**Titanium vacancies: outward shift of the neighbours, defect formation energy and maximum shift of a host atom**

Below are outward shift of the neighbours, defect formation energy and maximum shift of a host atom of 7 titanium vacancies. All values were calculated with LDA in Quantum ESPRESSO.

| crystal | crystal structure | defect | mean outward shift of neighbours (Å) | defect formation energy (eV) | max. shift of a host atom (Å) |
|---|---|---|---|---|---|
| TiN | I4/mmm | Ti vacancy, −4.5% biaxial strain in the (001) plane, cell of 31 atoms | 0.01 | −0.7 | 0.07 |
| TiBrCl | P4/nmm | Ti vacancy, cell of 23 atoms | 0.17 | −0.5 | 0.24 |
| Ti3WN4 | P-3m1 | Ti vacancy (site 2 of 2), cell of 31 atoms | 0.09 | 3.9 | 0.20 |
| ZrTiN2 | R-3m | Ti vacancy, cell of 31 atoms | 0.09 | 4.3 | 0.10 |
| TiAlMoC | P-6m2 | Ti vacancy, cell of 31 atoms | −0.02 | 4.6 | 0.10 |
| Ti4CN3 | Pmmm | Ti vacancy (site 1 of 3), cell of 31 atoms | 0.04 | 5.5 | 0.07 |
| Sr2TiMnO6 | I4/m | Ti vacancy, cell of 39 atoms | 0.14 | 12.1 | 0.15 |

Crystals with a larger outward shift of the neighbours mostly have a larger maximum shift of a host atom, with some exceptions. Compare the Ti vacancy in Ti4CN3 and the Ti vacancy in TiAlMoC. The Ti vacancy in Ti4CN3 has a larger outward shift of the neighbours (0.04 Å vs −0.02 Å), but its maximum shift of a host atom is smaller: 0.07 Å vs 0.10 Å. The largest outward shift of the neighbours belongs to the Ti vacancy in TiBrCl (0.17 Å), the smallest outward shift of the neighbours to the Ti vacancy in TiAlMoC (−0.02 Å).